## Calculation results for sheets that contain selenium, density of states near the Fermi level, band gap and mean nearest-neighbour distance

This table holds calculated density of states near the Fermi level, band gap and mean nearest-neighbour distance for 6 sheets that contain selenium. The method was r2SCAN+D3(BJ), run in GPAW 26.7.0.

```
crystal                     form  DOS within 0.2 eV of the Fermi level (states/eV per atom)  band gap (eV)  mean nearest-neighbour distance (Å)
HfTiTe2Se2          single layer                                                       0.28           0.00                                 2.66
TaMoSe4                 2 layers                                                       0.52           0.00                                 2.55
GeTeSe                  3 layers                                                       0.51           0.00                                 2.65
TiSe2       parallel, Se over Se                                                       0.25           0.00                                 2.55
HfWSe4                  2 layers                                                       0.46           0.00                                 2.57
NbSnSe4             single layer                                                       0.43           0.00                                 2.63
```

The mean nearest-neighbour distance and the density of states near the Fermi level are not clearly related here.